# Calculated distance to the site's neighbours, gap between filled and empty levels and change in volume per atom of calcium-doped crystals that contain oxygen

Using the unnamed code and r2SCAN, we calculated the distance to the site's neighbours, gap between filled and empty levels and change in volume per atom of 10 calcium-doped crystals that contain oxygen, and the table that follows lists them for each crystal.

```json
[
  {"crystal": "LiNbO3", "crystal structure": "R3c", "defect": "Ca-doped, cell of 40 atoms", "mean distance to neighbours (Å)": 2.359, "gap between filled and empty levels (eV)": 0.00, "change in volume (%)": 3.254},
  {"crystal": "YTaO4", "crystal structure": "C2/c", "defect": "Ca-doped, cell of 24 atoms", "mean distance to neighbours (Å)": 2.421, "gap between filled and empty levels (eV)": 0.00, "change in volume (%)": 0.733},
  {"crystal": "YNbO4", "crystal structure": "P2/c", "defect": "Ca-doped, cell of 24 atoms", "mean distance to neighbours (Å)": 2.428, "gap between filled and empty levels (eV)": 0.00, "change in volume (%)": 0.976},
  {"crystal": "LiLa2FeO6", "crystal structure": "R-3", "defect": "Ca-doped, cell of 40 atoms", "mean distance to neighbours (Å)": 2.624, "gap between filled and empty levels (eV)": 0.00, "change in volume (%)": -0.660},
  {"crystal": "LiO", "crystal structure": "P6_3/mmc", "defect": "Ca-doped, cell of 72 atoms", "mean distance to neighbours (Å)": 2.246, "gap between filled and empty levels (eV)": 0.00, "change in volume (%)": 3.442},
  {"crystal": "Ga2O3", "crystal structure": "C2/m", "defect": "Ca-doped, cell of 30 atoms", "mean distance to neighbours (Å)": 2.137, "gap between filled and empty levels (eV)": 0.00, "change in volume (%)": 4.213},
  {"crystal": "ZrO2", "crystal structure": "P2_1/c", "defect": "Ca-doped, cell of 24 atoms", "mean distance to neighbours (Å)": 2.339, "gap between filled and empty levels (eV)": 0.66, "change in volume (%)": 2.175},
  {"crystal": "La2MgMnO6", "crystal structure": "R-3", "defect": "Ca-doped, cell of 40 atoms", "mean distance to neighbours (Å)": 2.184, "gap between filled and empty levels (eV)": 2.72, "change in volume (%)": 2.906},
  {"crystal": "SrLu2O4", "crystal structure": "Cmcm", "defect": "Ca-doped, cell of 28 atoms", "mean distance to neighbours (Å)": 2.498, "gap between filled and empty levels (eV)": 3.46, "change in volume (%)": -1.288},
  {"crystal": "BaSb2O6", "crystal structure": "P-31m", "defect": "Ca-doped, cell of 54 atoms", "mean distance to neighbours (Å)": 2.581, "gap between filled and empty levels (eV)": 3.73, "change in volume (%)": -2.231}
]
```

As for the distance to the site's neighbours, the two ends of the range are marked by Ca-doped LiLa2FeO6 with 2.624 Å and by Ca-doped Ga2O3 with 2.137 Å. There is a general tendency in the table for the distance to the site's neighbours to decrease as the change in volume per atom increases. Not every pair follows the trend. Compare Ca-doped LiNbO3 and Ca-doped ZrO2: the change in volume per atom is 3.254 % for Ca-doped LiNbO3 and 2.175 % for Ca-doped ZrO2, while the distance to the site's neighbours is 2.359 Å and 2.339 Å, so here the distance to the site's neighbours is larger for the crystal whose change in volume per atom is larger.